Let me start with what is in the table: 9 crystals with the fluorite structure and their lattice parameter a and density, each value from a VASP 6.6.1 calculation with PBE.

\begin{tabular}{lrr}
\hline
crystal & a (Å) & density (g/cm³) \\
\hline
CsBe2 & 8.202 & 1.8 \\
IrRu2 & 5.873 & 12.9 \\
SnAs2 & 6.759 & 5.8 \\
HfF2 & 5.359 & 9.3 \\
GeSe2 & 6.640 & 5.2 \\
SnP2 & 6.453 & 4.5 \\
TiTe2 & 6.871 & 6.2 \\
HgF2 & 5.651 & 8.8 \\
RbTe2 & 8.054 & 4.3 \\
\hline
\end{tabular}

- If we look down the lattice parameter a column, CsBe2 has the largest lattice parameter a, 8.202 Å, while HfF2 has the smallest lattice parameter a, 5.359 Å.
- On the whole, density and lattice parameter a pull in opposite directions, in the sense that crystals whose density is higher mostly have a smaller lattice parameter a.
- One exception is TiTe2 against SnP2: TiTe2 has the higher density (6.2 g/cm³ against 4.5 g/cm³), yet its lattice parameter a is larger, 6.871 Å against 6.453 Å.

Measured volumes are usually a little smaller than those from PBE, so its densities are slightly too low.